Comparison of crystals of space group Cc that contain nitrogen by effective hole mass and lattice parameter c

All values below come from PBEsol calculations in VASP and give the effective hole mass and lattice parameter c of 17 crystals of space group Cc that contain nitrogen.

| crystal | hole mass (mₑ) | c (Å) |
|---|---|---|
| TiGeN2O | 1.85 | 5.2411 |
| ZnInSiN3 | 0.81 | 5.1775 |
| Si5GeN8 | 1.41 | 5.6890 |
| Si2PbN4 | 1.18 | 5.8574 |
| AlGa2N3 | 0.48 | 5.4593 |
| Hf2SiN4 | 2.36 | 5.6908 |
| YAlGaN3 | 1.26 | 5.1628 |
| Si3Ge3N8 | 1.42 | 5.7761 |
| Ge2N2O | 1.83 | 5.9067 |
| Zn3GaBN4 | 0.95 | 5.3154 |
| Zn3AlGaN4 | 1.05 | 5.6410 |
| Al2InN3 | 0.71 | 6.1078 |
| MgInSiN3 | 1.02 | 5.1309 |
| Ga3P2N | 0.27 | 6.2096 |
| AlGaSbN3 | 1.13 | 5.1042 |
| HfGeN2O | 2.97 | 5.4030 |
| Ti2N2O | 1.06 | 5.5004 |

At the top in lattice parameter c stands Ga3P2N with 6.2096 Å, at the bottom AlGaSbN3 with 5.1042 Å. The effective hole mass and the lattice parameter c show no clear relation here.